Data for crystals of space group R-3m: volume per atom and density

Below are 12 crystals of space group R-3m with their volume per atom and density. All values are calculated, with r2SCAN+SOC in the unnamed code.

| crystal | volume per atom (Å³) | density (g/cm³) |
|---|---|---|
| InAuTe2 | 26.6 | 8.844 |
| PbSnS2 | 25.4 | 6.368 |
| TaVC2 | 10.1 | 10.552 |
| HfZn3Ga3 | 17.7 | 7.831 |
| YTaC2 | 13.1 | 9.285 |
| B4C | 7.4 | 2.489 |
| ZrTaC2 | 12.0 | 10.267 |
| LiInTe2 | 27.5 | 5.688 |
| CuSbSe2 | 21.4 | 6.660 |
| InHg | 25.2 | 10.379 |
| ZrVC2 | 10.9 | 6.336 |
| ZrNbC2 | 12.1 | 7.156 |

Of the crystals listed, TaVC2 has the highest density (10.552 g/cm³) and B4C the lowest density (2.489 g/cm³). In these data the volume per atom shows no clear dependence on the density. I computed each density as the mean atomic mass over the volume per atom, taking the mass in u and the volume in Å³ and multiplying the quotient by 1.6605 to obtain g/cm³. I would point to ZrTaC2 and InHg, whose density is 10.267 g/cm³ and 10.379 g/cm³, nearly the same, while the volume per atom is 12.0 Å³ for ZrTaC2 and 25.2 Å³ for InHg. For the crystals that contain tantalum, 3 in all, the density averages 10.035 g/cm³, while the others average 6.861 g/cm³. For ZrVC2 6.336 g/cm³, ZrNbC2 7.156 g/cm³, ZrTaC2 10.267 g/cm³, I find the density rising with each step down the group.